**Crystals of space group Imm2: volume per atom, band gap and transverse speed of sound**

Calculated volume per atom, band gap and transverse speed of sound for 16 crystals of space group Imm2. Method PBE, program VASP 6.6.1. With PBE, band gaps are typically underestimated relative to measurement.

```
crystal,volume per atom (Å³),band gap (eV),transverse speed of sound (km/s)
Al2B3PN4,8.9,0.9,7.3
ScAlGaN3,10.0,1.6,4.9
Mg2Zn2SiGeO8,10.2,2.3,4.2
B3SbP2,13.7,0.6,5.4
AlB2P3,14.4,0.5,5.9
B3SbAs2,15.4,0.8,4.4
Al2Ga3AsP4,21.4,1.4,3.6
Al2GaAsP2,21.7,1.5,3.7
Al3As2P,22.6,1.5,3.6
Ga3SbP2,23.6,0.4,3.0
Al3SbP2,23.6,0.7,3.6
Al5SbAs3P,24.2,1.1,3.3
AlGaInAs3,25.5,0.3,2.7
Cu3I2Br,26.5,0.9,1.6
Zn3Cd2TeSe4,27.1,0.5,1.9
AlGa4Sb5,30.1,0.0,2.4
```

In most rows a higher transverse speed of sound goes with a smaller volume per atom. Counterexample: transverse speed of sound of AlB2P3 is higher than that of ScAlGaN3 (5.9 km/s, 4.9 km/s), yet the volume per atom of AlB2P3 is larger (14.4 Å³, 10.0 Å³). 4 crystals contain boron. Their mean transverse speed of sound is 5.8 km/s, against 3.2 km/s for the rest.